This table holds calculated elastic constant C11 and elastic constant C12 for 9 crystals of three elements, obtained with MEAM in LAMMPS 22 Jul 2025.

```
crystal    structure  C11 (GPa)  C12 (GPa)
Fe2Co3Ni5     P4/mmm        116     237.88
Mn4Co3Ni      P4/mmm        149     197.30
MnFe2Co         P4mm        207     167.54
Fe3Co2Ni      P4/mmm        228     187.81
MnFeNi6        Fm-3m        243     145.87
MnCoNi2          R3m        278     151.85
MnFeNi2         P4mm        282      81.26
Mn3Co3Ni4       P4mm        293      97.16
Fe2Co3Ni2       I4mm        316      96.91
```

Crystals with a higher elastic constant C11 mostly had a lower elastic constant C12. One exception was Fe3Co2Ni: its elastic constant C11 was higher than that of MnFe2Co (228 GPa against 207 GPa), yet its elastic constant C12 was higher (187.81 GPa against 167.54 GPa). Fe2Co3Ni2 had the highest elastic constant C11, 316 GPa, and Fe2Co3Ni5 the lowest, 116 GPa.